The effective hole mass and mean nearest-neighbour distance of crystals of space group P4mm

We look at 6 crystals of space group P4mm in this table. The columns hold the effective hole mass and mean nearest-neighbour distance. Every value was calculated with VASP using LAK.

| crystal | hole mass (mₑ) | mean nearest-neighbour distance (Å) |
|---|---|---|
| Li4ZrTiSi2O10 | 1.61 | 1.7736 |
| Ti2SiPbO6 | 0.79 | 1.9190 |
| Ti2GePbO6 | 0.77 | 1.9579 |
| HfTiPb2O6 | 0.59 | 2.0560 |
| Ti2SnPbO6 | 0.59 | 1.9815 |
| HfTi2Pb3O9 | 0.58 | 2.0496 |

Now compare effective hole mass and mean nearest-neighbour distance. Crystals with a larger effective hole mass mostly have a smaller mean nearest-neighbour distance. This is a tendency, not a strict rule. The trend does not hold for every pair. Compare HfTiPb2O6 with HfTi2Pb3O9. The effective hole mass of HfTiPb2O6 is 0.59 mₑ, that of HfTi2Pb3O9 is 0.58 mₑ. But the mean nearest-neighbour distance of HfTiPb2O6 is larger, at 2.0560 Å against 2.0496 Å. Start with the extremes. Li4ZrTiSi2O10 has the largest effective hole mass in the table, at 1.61 mₑ. HfTi2Pb3O9 has the smallest, at 0.58 mₑ. The values Ti2SiPbO6 0.79 mₑ, Ti2GePbO6 0.77 mₑ, Ti2SnPbO6 0.59 mₑ form a clean series. Only one element changes, from group member to group member. The effective hole mass goes down at every step.